# Crystals of two elements compared by density of states near the Fermi level and Fermi velocity

The table below lists the density of states near the Fermi level and Fermi velocity of 7 crystals of two elements, all calculated with rev-vdW-DF2 in CP2K 2026.2. Structural relaxation was done beforehand, with r2SCAN.

```
crystal             DOS within 0.2 eV of the Fermi level (states/eV per atom)  mean Fermi velocity (×10⁵ m/s)
TaC (zinc blende)                                                         0.4                            7.01
MoB2 (P6/mmm)                                                             0.5                            6.47
Ta2C (CdI2 type)                                                          0.2                            4.61
NbIr (Pmma)                                                               1.0                            4.25
CoS (NiAs type)                                                           0.8                            3.21
ZrCu (CsCl type)                                                          1.3                            3.15
La3Tl (Cu3Au type)                                                        1.3                            3.00
```

Although CoS and ZrCu share nearly the same Fermi velocity (3.21 ×10⁵ m/s and 3.15 ×10⁵ m/s), they differ clearly in density of states near the Fermi level, with 0.8 states/eV per atom and 1.3 states/eV per atom. By and large, the higher the Fermi velocity, the lower the density of states near the Fermi level. The tendency has exceptions, among them TaC and Ta2C. Although the Fermi velocity of TaC is higher, at 7.01 ×10⁵ m/s against 4.61 ×10⁵ m/s, its density of states near the Fermi level is higher: 0.4 states/eV per atom against 0.2 states/eV per atom.